**Table of Poisson's ratio and longitudinal speed of sound for crystals of space group R-3m**

I calculated the Poisson's ratio and longitudinal speed of sound of 13 crystals of space group R-3m with EAM in LAMMPS 22 Jul 2025, and the table below lists the results.

```
crystal   Poisson's ratio  longitudinal speed of sound (km/s)
Ti2Co3Ag             0.34                               5.417
Ni3Au                0.36                               3.910
Al2Co2Cu             0.32                               4.847
Fe4Ni3               0.35                               4.879
Ni4Pt                0.33                               4.678
Ag2Au5               0.40                               3.337
Fe4Pd3               0.35                               4.731
Zr2FeCu3             0.31                               5.260
Al3Co                0.31                               5.503
CoNi2Cu2             0.30                               5.169
CuAg                 0.36                               4.101
Co2Cu2Ag             0.37                               4.425
FeCoNi2              0.33                               5.295
```

There is a tendency for the longitudinal speed of sound to be lower in crystals whose Poisson's ratio is higher, but it does not hold for every pair. An exception I find is Ti2Co3Ag, whose Poisson's ratio (0.34) is higher than that of Al2Co2Cu (0.32) while its longitudinal speed of sound (5.417 km/s) is higher than that of Al2Co2Cu (4.847 km/s). Fe4Ni3 and Ni4Pt likewise break the pattern. Of the two, Fe4Ni3 has the higher Poisson's ratio, 0.35 against 0.33 for Ni4Pt. Even so, the longitudinal speed of sound I obtained for Fe4Ni3, 4.879 km/s, is higher than the 4.678 km/s of Ni4Pt. Averaged over the 6 crystals that contain cobalt, the longitudinal speed of sound is 5.109 km/s. For the rest it is 4.414 km/s. Al3Co has the highest longitudinal speed of sound in the table, 5.503 km/s, and Ag2Au5 the lowest, 3.337 km/s.